### Densities of states near the Fermi level of crystals of two elements

We calculate the densities of states near the Fermi level of 7 crystals of two elements with RPBE+D3, using GPAW, and collect the results below. The crystal structures come from an earlier relaxation with PBE. The calculations do not produce the mean atomic mass. The formula determines it.

| crystal | mean atomic mass (u) | DOS within 0.2 eV of the Fermi level (states/eV per atom) |
|---|---|---|
| In2B (Pnnm) | 80.15 | 0.325 |
| AlCu (R-3m) | 45.26 | 0.331 |
| InHg (R-3m) | 157.70 | 0.439 |
| Al3Ag (Cu3Au type) | 47.20 | 0.346 |
| GaSb (I-4m2) | 95.74 | 0.397 |
| AlCu (P4/mmm) | 45.26 | 0.346 |
| AgSn2 (P6/mmm) | 115.10 | 0.425 |

In general, where the density of states near the Fermi level is higher, the mean atomic mass is higher too. AlCu (P4/mmm) and In2B go the other way. AlCu (P4/mmm) has the higher density of states near the Fermi level, 0.346 states/eV per atom against 0.325 states/eV per atom, and still its mean atomic mass is lower, 45.26 u against 80.15 u. The density of states near the Fermi level ranges from 0.325 states/eV per atom for In2B up to 0.439 states/eV per atom for InHg.